### Computed refractive index at 589 nm with excitons and energy of the first bright exciton of crystals that contain nitrogen

Here are 8 crystals that contain nitrogen with their refractive index at 589 nm with excitons and energy of the first bright exciton, calculated with G0W0+BSE using VASP 6.6.1. Before these calculations, I relaxed the structures with HSE06+D3. Only the mean atomic mass is not a result of the calculations, since it follows from the formula.

| crystal | refractive index at 589 nm, with excitons | mean atomic mass (u) | first bright exciton (eV) |
|---|---|---|---|
| H4CN2O (Pnma) | 1.6 | 7.51 | 6.6 |
| H4CN2O (P-42_1m) | 1.6 | 7.51 | 7.0 |
| H4CSN2 (Pmc2_1) | 1.8 | 9.51 | 5.4 |
| H4SeCN2 (Pmc2_1) | 1.8 | 15.38 | 4.9 |
| TeH4CN2 (Pnma) | 1.9 | 21.46 | 3.9 |
| CuCN (R3m) | 2.1 | 29.85 | 3.5 |
| AgCN (R3m) | 1.8 | 44.63 | 5.1 |
| AuCN (R3m) | 2.0 | 74.33 | 4.8 |

The series CuCN 2.1, AgCN 1.8, AuCN 2.0 replaces one element by the next one down its group, and the refractive index at 589 nm with excitons goes up at some steps and down at others. There is a tendency for a higher refractive index at 589 nm with excitons to come with a lower energy of the first bright exciton. Against this, AuCN has a higher refractive index at 589 nm with excitons than TeH4CN2 (2.0 against 1.9), while its energy of the first bright exciton is higher: 4.8 eV against 3.9 eV. Averaged over the 5 crystals that contain hydrogen, the refractive index at 589 nm with excitons comes to 1.7. For the rest it is 2.0.